The calculations used PET-OMat-S as implemented in UPET 0.3.1. They were carried out for 16 point defects in crystals that contain lithium. The table gives the resulting outward shift of the neighbours, defect formation energy and maximum shift of a host atom.

\begin{tabular}{lrrrrr}
\hline
crystal & crystal structure & defect & mean outward shift of neighbours (Å) & defect formation energy (eV) & max. shift of a host atom (Å) \\
\hline
Li3Au & Fm-3m & Au-on-Li antisite (next to 4 Au and 4 Li), cell of 32 atoms & 0.033 & -1.163 & 0.11 \\
LiMnAs & P4/nmm & Mn-on-As antisite, cell of 24 atoms & -0.049 & 3.179 & 0.06 \\
Li4RhH4 & I4/m & Rh vacancy, cell of 35 atoms & 0.380 & 1.507 & 0.38 \\
Li2TaNbO6 & R3 & Li-on-Ta antisite, cell of 40 atoms & 0.110 & 12.216 & 0.27 \\
Li3Bi & P6\_3/mmc & Bi vacancy, cell of 23 atoms & 0.042 & 0.624 & 0.46 \\
LiMg14Zr & Amm2 & Mg vacancy (site 2 of 7), cell of 31 atoms & -0.013 & 0.941 & 0.03 \\
Li2AgSn & Heusler & Sn-on-Ag antisite, cell of 32 atoms & 0.037 & 0.082 & 0.08 \\
LiGa3 & R-3m & Ga-on-Li antisite, −1.6\% biaxial strain in the (111) plane, cell of 36 atoms & 0.045 & 0.489 & 0.08 \\
LiGdSe2 & R-3m & Li vacancy, cell of 27 atoms & 0.096 & 2.638 & 0.11 \\
LiF & rock salt & F vacancy, cell of 31 atoms & 0.047 & 0.993 & 0.05 \\
LiMgH3 & R3c & Mg vacancy, cell of 69 atoms & 0.143 & 4.061 & 0.47 \\
LiCu3 & I4/mmm & Li vacancy, cell of 31 atoms & -0.042 & 1.324 & 0.04 \\
LiNbO3 & R3c & Li-on-Nb antisite, cell of 40 atoms & 0.117 & 11.108 & 0.23 \\
Li2BrCl & R-3m & Li vacancy, cell of 27 atoms & 0.080 & 3.610 & 0.17 \\
LiSrH3 & cubic perovskite & Li vacancy, cell of 39 atoms & 0.086 & 2.749 & 0.09 \\
LiO & P6\_3/mmc & Li vacancy (site 1 of 2), cell of 31 atoms & 0.092 & 3.459 & 0.12 \\
\hline
\end{tabular}

The maximum shift of a host atom and the outward shift of the neighbours tend to rise together. This holds for most, though not necessarily all, entries. The Bi vacancy in Li3Bi does not fit this pattern when set beside the Li vacancy in LiGdSe2. Its maximum shift of a host atom is larger, 0.46 Å against 0.11 Å. Its outward shift of the neighbours is smaller, 0.042 Å against 0.096 Å.

Each defect is neutral. Its energy counts exchanged atoms against the pure elements.